# Computed density of states near the Fermi level and change in volume per atom across point defects in crystals that contain boron

For 6 point defects in crystals that contain boron I computed the density of states near the Fermi level and change in volume per atom with BEEF-vdW in VASP, and the results are collected in the table below.

| crystal | crystal structure | defect | DOS within 0.4 eV of the Fermi level (states/eV per atom) | change in volume (%) |
|---|---|---|---|---|
| MoB2 | P6/mmm | 12.5% Nb | 0.49 | 0.62 |
| Mo3B2 | P4/mbm | Nb-doped, cell of 30 atoms | 0.54 | 0.58 |
| VB2 | P6/mmm | Ta-doped, cell of 24 atoms | 0.42 | 2.65 |
| TiB2 | P6/mmm | 4.17% Nb | 0.16 | 0.33 |
| Ru2B3 | P6_3/mmc | Ni-doped, cell of 40 atoms | 0.25 | -0.57 |
| Fe2B | I4/mcm | 25% Ga | 0.71 | 11.49 |

On the whole, a larger change in volume per atom goes along with a higher density of states near the Fermi level in this set. One pair that goes against the trend is Ta-doped VB2 and Nb-doped Mo3B2. The change in volume per atom is 2.65 % for Ta-doped VB2 and 0.58 % for Nb-doped Mo3B2, while the density of states near the Fermi level is 0.42 states/eV per atom and 0.54 states/eV per atom, so the density of states near the Fermi level of Ta-doped VB2 is lower despite its larger change in volume per atom. The change in volume per atom spans from -0.57 % for Ni-doped Ru2B3 up to 11.49 % for Fe2B with 25% Ga.